For 14 crystals that contain tellurium, we calculated bulk modulus, formation energy, mean nearest-neighbour distance and elastic constant C44 with PBE, using VASP. The results are given in the following table.

```
crystal            bulk modulus (GPa)  formation energy (eV/atom)  mean nearest-neighbour distance (Å)  C44 (GPa)
Tl2Te5 (I4/m)                    10.3                       −0.03                               2.9627        1.9
Ge2TeSe (R-3m)                   53.0                       −0.13                               2.8887       58.7
TlSbTe2 (R-3m)                   29.6                       −0.23                               3.1952       24.5
HfWTe8 (P422)                    33.9                       −0.24                               2.8702       11.8
ZrWTe8 (P422)                    32.2                       −0.27                               2.8740       12.3
HgCdTe2 (P-4m2)                  34.5                       −0.31                               2.8725       18.4
ZnCd3Te4 (P3m1)                  36.6                       −0.44                               2.7948       12.5
Cd3Te2S (I-4m2)                  40.3                       −0.49                               2.7354       18.9
Na3TlTe3 (Pm-3m)                 21.3                       −0.51                               3.1561        1.9
MgZnCdTe3 (P3m1)                 36.9                       −0.58                               2.7562       12.8
MgHgTeSe (P3m1)                  37.5                       −0.62                               2.7194       10.9
MgCd2Te2Se (P3m1)                37.4                       −0.68                               2.7325       12.0
K6ZnTe4 (P6_3mc)                 15.3                       −0.96                               3.1789        7.8
MoTeO6 (P4mm)                   162.3                       −1.32                               1.8617       61.1
```

The bulk modulus ranges from 10.3 GPa for Tl2Te5 to 162.3 GPa for MoTeO6. When the crystals are compared pairwise, the one with the larger mean nearest-neighbour distance mostly has the lower bulk modulus. An exception is found in Ge2TeSe and ZnCd3Te4. The mean nearest-neighbour distance is 2.8887 Å for Ge2TeSe and 2.7948 Å for ZnCd3Te4, so Ge2TeSe has the larger mean nearest-neighbour distance, while its bulk modulus, 53.0 GPa, is higher than that of ZnCd3Te4, 36.6 GPa. The comparison of TlSbTe2 with Tl2Te5 also runs against the tendency. Although the mean nearest-neighbour distance of TlSbTe2 is larger (3.1952 Å against 2.9627 Å), its bulk modulus of 29.6 GPa is higher than the 10.3 GPa found for Tl2Te5. These calculations say nothing about whether all of the crystals can be made, and some of them have so far been described only on paper.